## Results for films that contain oxygen: band gap, ionisation energy and electron affinity

Using VASP 6.6.1 at the PW91 level, we obtain the band gap, ionisation energy and electron affinity of 12 films that contain oxygen, listed in the table. The structures come from a prior relaxation with PBE.

| crystal | crystal structure | film | band gap (eV) | ionisation energy (eV) | electron affinity (eV) |
|---|---|---|---|---|---|
| Cu2O(111) | Pn-3m | 9.9 Å | 0.50 | 4.934 | 4.433 |
| LaTi2TaO8(100) | I-4m2 | 3.5 Å | 2.79 | 6.947 | 4.153 |
| Ta2O5(010) | Cmmm | 13.1 Å | 0.93 | 5.675 | 4.744 |
| MgCdO2(110) | P4/mmm | 11.5 Å | 0.40 | 4.265 | 3.863 |
| TiO2(001) | rutile | 7.4 Å | 1.49 | 5.759 | 4.269 |
| LiNbO3(11-20) | R3c | 10.4 Å | 3.15 | 6.741 | 3.595 |
| ZnCdO2(11-20) | R3m | 6.9 Å | 0.92 | 5.799 | 4.881 |
| Ga2O3(100) | C2/m | 18.2 Å | 1.99 | 7.099 | 5.107 |
| ZnSnO3(11-20) | R3c | 10.7 Å | 0.85 | 7.035 | 6.190 |
| GeO2(001) | P4_12_12 | 5.5 Å | 1.96 | 8.178 | 6.215 |
| In3Cu5O4(100) | P2 | 4.5 Å | 0.46 | 4.324 | 3.869 |
| Ba2LaNbO6(010) | C2/m | 12.3 Å | 2.45 | 5.005 | 2.555 |

The largest value of the ionisation energy belongs to GeO2(001) (8.178 eV) and the smallest to MgCdO2(110) (4.265 eV). The ionisation energy and the electron affinity tend to move together: where the ionisation energy is higher, the electron affinity is usually larger too. A case that does not fit is the comparison of LiNbO3(11-20) (ionisation energy 6.741 eV, electron affinity 3.595 eV) with Cu2O(111) (ionisation energy 4.934 eV, electron affinity 4.433 eV), where the higher ionisation energy is accompanied by a smaller electron affinity. Another exception concerns LaTi2TaO8(100) and Ta2O5(010). The ionisation energy of LaTi2TaO8(100) reaches 6.947 eV, while that of Ta2O5(010) is 5.675 eV, but the electron affinity of LaTi2TaO8(100) is smaller at 4.153 eV compared with 4.744 eV for Ta2O5(010). Close values of the ionisation energy (6.947 eV for LaTi2TaO8(100), 7.035 eV for ZnSnO3(11-20)) do not bring close values of the electron affinity, which are 4.153 eV and 6.190 eV.